For 8 cadmium interstitials, we collect here the defect formation energy and maximum shift of a host atom as calculated with PET-OMAD-S using UPET.

```
crystal     crystal structure                                                                    defect  defect formation energy (eV)  max. shift of a host atom (Å)
CdHg3Te3Se               Pmm2                                         Cd interstitial, cell of 33 atoms                           0.7                           3.08
CdPd5As                P4/mmm                                         Cd interstitial, cell of 29 atoms                           0.9                           0.13
Cd5HgSe3S3               P3m1                                         Cd interstitial, cell of 37 atoms                           1.0                           1.76
CdSn2Te3                P-3m1                                         Cd interstitial, cell of 25 atoms                           1.2                           1.30
ZnCd3Te4                P-43m                                         Cd interstitial, cell of 33 atoms                           1.5                           0.15
Cd4TeSe2S                  Pm  Cd interstitial, −1% biaxial strain in the (001) plane, cell of 33 atoms                           1.6                           0.14
ZnCdO2                   P3m1                                         Cd interstitial, cell of 37 atoms                           2.0                           2.15
ZnCdSeS                    Cm                                         Cd interstitial, cell of 37 atoms                           2.2                           0.16
```

The defect formation energy spans from 0.7 eV for the Cd interstitial in CdHg3Te3Se up to 2.2 eV for the Cd interstitial in ZnCdSeS. The defect formation energy does not follow the maximum shift of a host atom in any clear way across this set.